### Elastic constant C11 and Young's modulus of crystals that contain antimony

For each of 14 crystals that contain antimony, the workflow calculated the elastic constant C11 and Young's modulus with PBEsol, using the unnamed code. The results are collected in the following table.

| crystal | structure | C11 (GPa) | Young's modulus (GPa) |
|---|---|---|---|
| KSnSb | P6_3mc | 45.1 | 34 |
| In3Sb2P | P3m1 | 80.4 | 58 |
| SrCaSb | I4/mmm | 62.3 | 62 |
| InAlSb2 | I-42d | 70.6 | 64 |
| MnPdSb | half-Heusler | 132.6 | 72 |
| AuPdSnSb | P3m1 | 136.8 | 81 |
| Al2GaSb2As | P3m1 | 106.7 | 82 |
| La2SbTe3 | P4/nmm | 102.3 | 83 |
| AlGa2Sb2As | P3m1 | 108.5 | 84 |
| Ga4Sb3P | P-43m | 90.0 | 85 |
| AlGa5SbAs5 | P3m1 | 116.2 | 92 |
| IrSb3 | Im-3 | 215.1 | 161 |
| GaB2SbAs2 | P3m1 | 191.9 | 168 |
| AlB2SbP2 | P3m1 | 207.2 | 181 |

The highest elastic constant C11 in this set belongs to IrSb3 (215.1 GPa), and the lowest elastic constant C11 belongs to KSnSb (45.1 GPa). For most pairs of crystals in the table, the one whose Young's modulus is higher also has the higher elastic constant C11. A counterexample appears with Ga4Sb3P and MnPdSb: with 85 GPa against 72 GPa, Ga4Sb3P has the higher Young's modulus, and still its elastic constant C11 is lower, at 90.0 GPa compared with 132.6 GPa. The tendency is broken by AlGa2Sb2As and AuPdSnSb as well, since AlGa2Sb2As has the higher Young's modulus (84 GPa against 81 GPa) while its elastic constant C11, 108.5 GPa, is lower than the 136.8 GPa of AuPdSnSb.